We begin with a table of 6 point defects in crystals that contain sulfur. It shows the maximum atomic spin moment and maximum gap near the Fermi level of each crystal, calculated in Quantum ESPRESSO with PBE+D3(BJ).

\begin{tabular}{lrrrr}
\hline
crystal & crystal structure & defect & max. spin moment of an atom (μB) & max. gap near the Fermi level (eV) \\
\hline
Sb2S3 & R-3m & S-on-Sb antisite, +1.5\% biaxial strain in the (0001) plane, cell of 35 atoms & 0.1 & 0.5 \\
Sb4S4I3Br & Pm & As-doped, cell of 24 atoms & 0.2 & 0.9 \\
SiS2 & Ibam & Sb-doped, cell of 36 atoms & 0.2 & 1.0 \\
SnS2 & CdI2 type & Sn vacancy, −1.2\% biaxial strain in the (0001) plane, cell of 26 atoms & 0.2 & 0.3 \\
ZnIn2S4 & R3m & Zn vacancy, cell of 27 atoms & 0.4 & 0.3 \\
BiSBr & Pnma & 12.5\% Te & 0.4 & 1.0 \\
\hline
\end{tabular}

We find no clear connection between maximum atomic spin moment and maximum gap near the Fermi level among these crystals.